The table below lists minimum direct gap, electron affinity and ionisation energy for 7 films with (11-20) faces, all calculated at the r2SCAN+D4 level with the unnamed plane-wave code. The crystal structures used here had been relaxed beforehand with r2SCAN.

| crystal | crystal structure | film | minimum direct gap (eV) | electron affinity (eV) | ionisation energy (eV) |
|---|---|---|---|---|---|
| Be4CdSe2S3(11-20) | R3m | 7.2 Å | 3.15 | 3.123 | 6.28 |
| Zn2BeSe2S(11-20) | P3m1 | 9.5 Å | 2.89 | 3.220 | 6.03 |
| CaSb2O6(11-20) | P-31m | 8.0 Å | 2.36 | 5.083 | 7.45 |
| MgS2(11-20) | R-3m | 21.9 Å | 1.51 | 3.932 | 5.32 |
| Al2In2P3N(11-20) | P3m1 | 5.8 Å | 1.39 | 4.219 | 5.57 |
| GaInAs2(11-20) | R3m | 6.2 Å | 0.95 | 4.568 | 5.20 |
| GaInBiAs(11-20) | R3m | 6.6 Å | 0.54 | 4.277 | 4.67 |

- Ranked by minimum direct gap, Be4CdSe2S3(11-20) stands at the top with 3.15 eV and GaInBiAs(11-20) at the bottom with 0.54 eV.
- As a rule, a larger minimum direct gap goes along with a higher ionisation energy in this table.
- Against this trend, Be4CdSe2S3(11-20) has a larger minimum direct gap than CaSb2O6(11-20) (3.15 eV and 2.36 eV), but its ionisation energy of 6.28 eV is lower than the 7.45 eV of CaSb2O6(11-20).
- Averaged over the 3 crystals that contain indium, the minimum direct gap is 0.96 eV, compared with 2.48 eV for all others.